Results for crystals that contain tantalum: minimum optical phonon frequency, band gap, mean nearest-neighbour distance and maximum zone-centre phonon frequency without LO shift

This table holds minimum optical phonon frequency, band gap, mean nearest-neighbour distance and maximum zone-centre phonon frequency without LO shift for 6 crystals that contain tantalum. The values come from PBE calculations run in Quantum ESPRESSO 7.5.

| crystal | structure | min. optical phonon at Γ (cm⁻¹) | band gap (eV) | mean nearest-neighbour distance (Å) | max. phonon at Γ, no LO shift (cm⁻¹) |
|---|---|---|---|---|---|
| Na2TaNbO6 | P4/mmm | -174 | 1.686 | 2.1504 | 858.5 |
| Sr2TaGaO6 | I4/m | -27 | 4.128 | 2.1254 | 810.3 |
| SrTaO3 | cubic perovskite | 81 | 0.000 | 2.1996 | 610.4 |
| TaCu3S4 | P-43m | 83 | 1.917 | 2.3397 | 407.8 |
| TaIr3 | Cu3Au type | 122 | 0.000 | 2.7729 | 171.4 |
| TaAs | WC type | 237 | 0.000 | 2.6328 | 241.2 |

Crystals with a larger band gap mostly have a smaller mean nearest-neighbour distance. Compare TaCu3S4 with Na2TaNbO6. With 1.917 eV, TaCu3S4 has a larger band gap than Na2TaNbO6 (1.686 eV), and still its mean nearest-neighbour distance of 2.3397 Å is larger than that of Na2TaNbO6, which is 2.1504 Å. In the table above, a negative phonon frequency stands for an imaginary one, which means the structure is not stable in this form.